**Calculated densities of states at the Fermi level for crystals of three elements**

We calculated the densities of states at the Fermi level of 11 crystals of three elements with rev-vdW-DF2, using Quantum ESPRESSO 7.5, and the results are collected in the table. Unlike the other columns, the mean atomic mass needs no calculation beyond the chemical formula.

```
crystal	structure	DOS at the Fermi level (states/eV per atom)	mean atomic mass (u)
WBiI	P-6m2	0.97	173
NbAlW	P-6m2	0.67	101
CdGeSe2	I4/mcm	0.44	86
Sn2PI	Pmc2_1	0.24	99
CuBiH4	Cmmm	0.21	46
TiSiSe2	Pmm2	0.20	58
CuSbH4	Cmmm	0.20	32
CuAsH4	Cmmm	0.17	24
TiSiS2	Pmm2	0.17	35
CuPH4	Cmmm	0.14	16
ZnCdO2	P4/mmm	0.10	52
```

No crystal in the table exceeds WBiI in density of states at the Fermi level, which reaches 0.97 states/eV per atom there, and none falls below ZnCdO2, at 0.10 states/eV per atom. There is a tendency here: where the mean atomic mass is higher, the density of states at the Fermi level is mostly higher as well. The tendency does not always hold. For ZnCdO2 the mean atomic mass is 52 u, for CuSbH4 it is 32 u. The density of states at the Fermi level of ZnCdO2 is 0.10 states/eV per atom, which is lower than the 0.20 states/eV per atom of CuSbH4.